**Results for point defects in crystals that contain nickel: defect formation energy, density of states near the Fermi level and maximum atomic spin moment**

Using VASP 6.6.1, the defect formation energy, density of states near the Fermi level and maximum atomic spin moment of 9 point defects in crystals that contain nickel were calculated with PBE. The results are tabulated below.

```
crystal      crystal structure                                      defect  defect formation energy (eV)  DOS within 0.4 eV of the Fermi level (states/eV per atom)  max. spin moment of an atom (μB)
Fe6Co5Ni                  Pmmm  Co vacancy (site 3 of 3), cell of 23 atoms                           1.5                                                        0.8                              2.82
Fe2CoNi5                  Pmmm  Ni vacancy (site 4 of 4), cell of 31 atoms                           1.9                                                        0.8                              2.87
NiPt                    P4/mmm            H interstitial, cell of 33 atoms                           0.2                                                        1.4                              0.72
NiPt3               Cu3Au type                Ni vacancy, cell of 31 atoms                           0.6                                                        1.4                              0.86
Ba4FeNiO8                   Pc   O vacancy (site 4 of 8), cell of 27 atoms                           1.3                                                        0.3                              2.79
Ni2Pd                CdI2 type         Ni-on-Pd antisite, cell of 27 atoms                          -0.2                                                        1.5                              0.77
Fe5CoNi2Pd2               P2/m         Fe-on-Ni antisite, cell of 30 atoms                           0.4                                                        0.9                              2.81
CoNiCu4                   R-3m         Ni-on-Co antisite, cell of 24 atoms                          -0.7                                                        1.0                              1.64
MnNi6Se8                 Fm-3m  Se vacancy (5-fold site), cell of 29 atoms                           1.3                                                        0.8                              2.94
```

In general, the density of states near the Fermi level is lower where the maximum atomic spin moment is larger. An exception is seen for the Co vacancy in Fe6Co5Ni and the O vacancy in Ba4FeNiO8: the Co vacancy in Fe6Co5Ni has the larger maximum atomic spin moment of the two (2.82 μB against 2.79 μB), yet its density of states near the Fermi level is higher (0.8 states/eV per atom against 0.3 states/eV per atom).

Defect energies are given for neutral defects, with atoms exchanged with the pure elements.